For 6 crystals of space group P2/m, VASP calculations at the PW91 level give the minimum direct gap, density and mean nearest-neighbour distance shown below.

| crystal | minimum direct gap (eV) | density (g/cm³) | mean nearest-neighbour distance (Å) |
|---|---|---|---|
| Pb4Te2SeS | 0.58 | 7.83 | 3.110 |
| SiGe3O8 | 1.71 | 5.51 | 1.860 |
| ZrSi3O8 | 1.31 | 4.55 | 1.833 |
| Si3SnO8 | 2.76 | 5.04 | 1.827 |
| TiSi3O8 | 1.17 | 4.15 | 1.811 |
| Si3GeO8 | 3.55 | 4.67 | 1.803 |

Crystals with a larger mean nearest-neighbour distance mostly have a higher density as well. Compare ZrSi3O8 with Si3SnO8. With 1.833 Å, ZrSi3O8 has the larger mean nearest-neighbour distance (against 1.827 Å), yet its density of 4.55 g/cm³ is lower than the 5.04 g/cm³ of Si3SnO8. The density is highest for Pb4Te2SeS, at 7.83 g/cm³, and lowest for TiSi3O8, at 4.15 g/cm³.